# Calculated electron affinity and minimum direct gap of films with (111) faces

This table holds the electron affinity and minimum direct gap for 12 films with (111) faces. None of it is measured: the numbers were computed with PBEsol, using SIESTA.

| crystal | crystal structure | film | electron affinity (eV) | minimum direct gap (eV) |
|---|---|---|---|---|
| Si4F(111) | – | 13 Å, H-capped, F at the surface | 5.756 | 1.4 |
| Rb2SnCl6(111) | Fm-3m | 17.5 Å | 4.543 | 2.2 |
| Cs2TiCl6(111) | Fm-3m | 17.6 Å | 4.228 | 2.3 |
| Na3AgO2(111) | – | 13 Å, Ag at the surface | 4.051 | 0.2 |
| Ge(111) | diamond | 16.4 Å, H-capped | 3.995 | 0.3 |
| Si(111) | diamond | 15.7 Å, H-capped | 3.913 | 1.5 |
| Si4H(111) | – | 13 Å, H-capped, H at the surface | 3.834 | 1.6 |
| Cs2TeCl6(111) | Fm-3m | 18.1 Å | 3.696 | 2.5 |
| Na3LiO2(111) | – | 13 Å, Li at the surface | 1.935 | 2.1 |
| Na2O(111) | – | 13 Å, Na at the surface | 0.943 | 1.8 |
| CaF2(111) | fluorite | 12.5 Å | 0.753 | 7.4 |
| Ba2Si(111) | antifluorite | 13.9 Å | 0.411 | 0.9 |

As far as this table goes, the minimum direct gap and the electron affinity are not related in any obvious way. No crystal in the table has a minimum direct gap above that of CaF2(111) (7.4 eV) or below that of Na3AgO2(111) (0.2 eV).